### Results for crystals of space group I-42m that contain oxygen: minimum direct gaps

The table lists minimum direct gaps for 7 crystals of space group I-42m that contain oxygen, calculated with AM05 in Quantum ESPRESSO 7.5. Relaxation was done separately, with r2SCAN, ahead of these calculations. The mean atomic mass follows directly from the formula and is not a calculated value.

```json
[
  {"crystal": "TiAl2PbO6", "mean atomic mass (u)": 40.5, "minimum direct gap (eV)": 1.42},
  {"crystal": "SrAl2SnO6", "mean atomic mass (u)": 35.6, "minimum direct gap (eV)": 0.93},
  {"crystal": "Al2SnPbO6", "mean atomic mass (u)": 47.6, "minimum direct gap (eV)": 1.25},
  {"crystal": "HfAl2PbO6", "mean atomic mass (u)": 53.6, "minimum direct gap (eV)": 3.36},
  {"crystal": "BaHfAl2O6", "mean atomic mass (u)": 46.6, "minimum direct gap (eV)": 3.47},
  {"crystal": "VAg3O4", "mean atomic mass (u)": 54.8, "minimum direct gap (eV)": 0.72},
  {"crystal": "ZrAl2PbO6", "mean atomic mass (u)": 44.8, "minimum direct gap (eV)": 2.81}
]
```

The minimum direct gap ranges from 0.72 eV for VAg3O4 to 3.47 eV for BaHfAl2O6. This table shows no consistent relation between the minimum direct gap and the mean atomic mass. Going down the group in TiAl2PbO6 1.42 eV, ZrAl2PbO6 2.81 eV, HfAl2PbO6 3.36 eV, the minimum direct gap goes up at each step. These calculations do not show whether all of these crystals can be made, and some exist only on paper.